Listed below are 10 crystals of space group P1 together with their band gap and effective hole mass, as obtained from calculations with r2SCAN in the unnamed code. The underlying structures are those obtained from an earlier relaxation with PBEsol. No calculation is involved in the mean atomic mass, which is fixed by the chemical formula.

| crystal | mean atomic mass (u) | band gap (eV) | hole mass (mₑ) |
|---|---|---|---|
| Ge2SnTe2Se | 100 | 0.40 | 0.07 |
| Ga3In2AsN4 | 57 | 0.60 | 0.17 |
| Zn10Te3SeS6 | 65 | 2.14 | 0.38 |
| Zn10TeSe3S6 | 61 | 2.28 | 0.39 |
| ScAlGa4In2O12 | 39 | 2.85 | 1.03 |
| ZrHf2Si3N8 | 46 | 3.10 | 1.62 |
| TaNb3O10 | 44 | 3.14 | 4.08 |
| Ta3NbO10 | 57 | 3.43 | 3.80 |
| MgZn3Si4N8 | 28 | 3.98 | 1.17 |
| Mg3ZnSi4N8 | 23 | 4.30 | 1.22 |

The crystals Mg3ZnSi4N8 and Ge2SnTe2Se mark the two ends of the range in band gap, with 4.30 eV and 0.40 eV, respectively. The data suggest an inverse link between mean atomic mass and band gap, in the sense that a smaller band gap is mostly found together with a higher mean atomic mass.

The trend does not hold for all pairs. The mean atomic mass of Ta3NbO10 is higher than that of ScAlGa4In2O12 (57 u against 39 u), but its band gap is larger (3.43 eV against 2.85 eV). The 3 crystals that contain silicon have a mean band gap of 3.79 eV, compared with 2.12 eV for the remaining ones.